### Calculated mean nearest-neighbour distance, formation energy and density for crystals of space group Cmmm

Each row holds one of 14 crystals of space group Cmmm, with its mean nearest-neighbour distance, formation energy and density as calculated by PET-OMat-S in UPET.

```
crystal    mean nearest-neighbour distance (Å)  formation energy (eV/atom)  density (g/cm³)
Mn2AlB2                                  2.003                       −0.50            5.821
YAl3N4                                   2.093                       −1.17            4.640
ZrTi2N3                                  2.150                       −1.73            5.978
YAlIn2N4                                 2.214                       −0.52            6.796
Fe3Co2Pd                                 2.481                        0.03            8.740
CoMoSi4                                  2.517                       −0.15            5.632
Ti3NbCo12                                2.520                       −0.24            8.448
HfVSe4                                   2.539                       −0.83            6.336
Al3NiRu2                                 2.541                       −0.71            7.238
TiVGe2                                   2.571                       −0.27            6.593
HfTi2Si3                                 2.622                       −0.48            6.289
Co2NiPt3                                 2.629                       −0.10           15.726
Y2AlGaPt8                                2.662                       −0.93           14.121
GaAu                                     2.663                       −0.12           11.604
```

The mean nearest-neighbour distance and the density tend to rise together: a larger mean nearest-neighbour distance usually comes with a higher density. HfTi2Si3 and Fe3Co2Pd run against this tendency: HfTi2Si3 has the larger mean nearest-neighbour distance (2.622 Å against 2.481 Å), yet its density is lower (6.289 g/cm³ against 8.740 g/cm³). TiVGe2 and Ti3NbCo12 give another counterexample. Compared with Ti3NbCo12, TiVGe2 shows a larger mean nearest-neighbour distance (2.571 Å versus 2.520 Å) together with a lower density (6.593 g/cm³ versus 8.448 g/cm³).